## Single layers compared by density of states near the Fermi level and work function

This covers 8 single layers. The density of states near the Fermi level and work function in the table were all obtained from PBE+SOC calculations in GPAW 26.7.0. For the geometries, I used structures that had already been relaxed with PBEsol, a different method.

| crystal | DOS within 0.2 eV of the Fermi level (states/eV per atom) | work function (eV) |
|---|---|---|
| GeSeS | 0.14 | 5.64 |
| GeSe2 | 0.28 | 5.48 |
| TiSe2 | 0.31 | 5.27 |
| TaMoS4 | 0.45 | 5.94 |
| Ta2NiS4 | 0.53 | 5.60 |
| TaMoSe4 | 0.58 | 5.38 |
| NbWTe4 | 0.64 | 4.87 |
| TaMoTe4 | 0.68 | 4.87 |

Compare GeSeS (work function 5.64 eV, density of states near the Fermi level 0.14 states/eV per atom) with Ta2NiS4 (work function 5.60 eV, density of states near the Fermi level 0.53 states/eV per atom): close in the first, clearly apart in the second. Broadly, the crystals with a larger work function are the ones with a lower density of states near the Fermi level, though there are exceptions. One exception is TaMoS4 compared with GeSe2: the work function of TaMoS4 is larger (5.94 eV against 5.48 eV), but its density of states near the Fermi level is higher, at 0.45 states/eV per atom against 0.28 states/eV per atom. Taking the 3 crystals that contain sulfur as one group, their mean work function is 5.73 eV, while the other crystals average 5.17 eV.